We calculated the density of states near the Fermi level, defect formation energy and maximum shift of a host atom of 11 point defects in crystals that contain tellurium. The method was PBE+D3(BJ). The program was VASP. The results are collected in the table below.

| crystal | crystal structure | defect | DOS within 0.4 eV of the Fermi level (states/eV per atom) | defect formation energy (eV) | max. shift of a host atom (Å) |
|---|---|---|---|---|---|
| ZrSnTe4 | P3m1 | O interstitial, cell of 25 atoms | 0.422 | −2.667 | 1.18 |
| ZrTiTe2Se2 | P2/m | Zr-on-Ti antisite, −0.8% biaxial strain in the (001) plane, cell of 24 atoms | 0.337 | −0.543 | 0.10 |
| P4Te3 | R-3m | P vacancy (6-fold site), cell of 27 atoms | 0.319 | −0.136 | 0.58 |
| PtTe2 | CdI2 type | O interstitial, cell of 28 atoms | 0.358 | −0.021 | 0.37 |
| HfTiTe2Se2 | P3m1 | Te-on-Se antisite (next to 3 Ti), cell of 24 atoms | 0.352 | 0.687 | 0.08 |
| NiTe2 | CdI2 type | Te vacancy, cell of 26 atoms | 0.565 | 1.692 | 0.17 |
| In3Te4 | R-3m | Te interstitial, cell of 29 atoms | 0.337 | 1.754 | 0.63 |
| Pt3TeSe5 | P3m1 | Se vacancy (site 4 of 5), cell of 35 atoms | 0.309 | 1.943 | 0.24 |
| NbWTeS3 | P3m1 | S vacancy (site 2 of 3), cell of 23 atoms | 0.361 | 2.800 | 0.14 |
| TiTeSe | P-3m1 | Ti vacancy, +1% biaxial strain in the (0001) plane, cell of 23 atoms | 0.621 | 3.561 | 0.19 |
| ZrHfTe2Se2 | P2/m | Hf vacancy, cell of 23 atoms | 0.324 | 4.974 | 0.35 |

Does the maximum shift of a host atom depend on the density of states near the Fermi level here? The table gives no clear sign of it. The density of states near the Fermi level is highest for the Ti vacancy in TiTeSe. Its value is 0.621 states/eV per atom. The density of states near the Fermi level is lowest for the Se vacancy in Pt3TeSe5. Its value is 0.309 states/eV per atom. Two points about the defects. They carry no charge. Their energies are for atoms exchanged with the pure elements.